**Crystals that contain silicon: minimum optical phonon frequency, maximum zone-centre phonon frequency without LO shift, formation energy and mean nearest-neighbour distance**

What this table holds is the minimum optical phonon frequency, maximum zone-centre phonon frequency without LO shift, formation energy and mean nearest-neighbour distance of 11 crystals that contain silicon. None of it is measured: every value comes from PET-MAD-S 1.6 calculations run in UPET.

```
crystal            min. optical phonon at Γ (cm⁻¹)  max. phonon at Γ, no LO shift (cm⁻¹)  formation energy (eV/atom)  mean nearest-neighbour distance (Å)
HfSi2Ge3N8 (Pm)                                 62                               1004.58                      −0.743                                1.787
HfSi3Ge2C2 (Cmm2)                               73                                745.13                       0.139                                2.055
Si5Ge3 (P3m1)                                   68                                484.60                       0.019                                2.375
Si6GeSn3 (R3m)                                  41                                465.02                       0.143                                2.453
Si3Pb2 (Cm)                                     42                                459.53                       0.352                                2.508
TiWSi4 (F222)                                  180                                437.54                      −0.388                                2.520
Ti4AlSi3 (I4/mmm)                               92                                402.77                      −0.532                                2.744
ZrHfSi2 (Pmc2_1)                               109                                401.57                      −0.922                                2.571
Si3Ge5Pb2 (I-4m2)                               35                                374.76                       0.165                                2.493
SrAuSi3 (I4mm)                                 100                                359.45                      −0.364                                2.674
Cu2HgSiTe4 (I-4)                                41                                314.80                      −0.136                                2.602
```

Si3Pb2 comes out with the highest formation energy in the table, 0.352 eV/atom, while ZrHfSi2 has the lowest, −0.922 eV/atom. If you sort by minimum optical phonon frequency, the formation energies tend to drop as you go, so a higher minimum optical phonon frequency mostly goes with a lower formation energy. The tendency does not hold for every pair. SrAuSi3 has the higher minimum optical phonon frequency (100 cm⁻¹ against 62 cm⁻¹ for HfSi2Ge3N8), yet its formation energy of −0.364 eV/atom is higher than that of HfSi2Ge3N8, at −0.743 eV/atom. Comparing HfSi3Ge2C2 with Cu2HgSiTe4 gives another case that breaks the pattern, since HfSi3Ge2C2 has the higher minimum optical phonon frequency, 73 cm⁻¹ compared with 41 cm⁻¹, and yet its formation energy of 0.139 eV/atom is higher than the −0.136 eV/atom of Cu2HgSiTe4. If you split the table, the 3 crystals that contain hafnium come to a mean formation energy of −0.509 eV/atom, and the rest to −0.093 eV/atom.